**Lattice parameter b and band gap of crystals of space group Cm that contain oxygen**

Calculated values of the lattice parameter b and band gap are reported for 7 crystals of space group Cm that contain oxygen. All calculations were performed with SIESTA at the LDA+U level.

| crystal | b (Å) | band gap (eV) |
|---|---|---|
| Ta3NbN4O4 | 3.83 | 1.938 |
| Ta3VN4O4 | 3.82 | 1.393 |
| MgVSbO6 | 3.70 | 2.038 |
| MgNbVO6 | 3.61 | 2.633 |
| Ta3SbN4O4 | 3.85 | 1.977 |
| Ta3BiN4O4 | 3.86 | 0.844 |
| MgTaVO6 | 3.62 | 2.573 |

Crystals with a larger lattice parameter b tend to show a smaller band gap. This tendency is not followed by Ta3SbN4O4 and Ta3VN4O4. Although the lattice parameter b of Ta3SbN4O4 is larger (3.85 Å against 3.82 Å), its band gap of 1.977 eV is larger than the 1.393 eV of Ta3VN4O4. The mean lattice parameter b is 3.64 Å for the 3 members that contain magnesium and 3.84 Å for the remainder of the set. The lattice parameters b range from 3.61 Å for MgNbVO6 to 3.86 Å for Ta3BiN4O4. A close match in lattice parameter b between Ta3SbN4O4 (3.85 Å) and Ta3BiN4O4 (3.86 Å) is not reflected in the band gap, which amounts to 1.977 eV and 0.844 eV, respectively.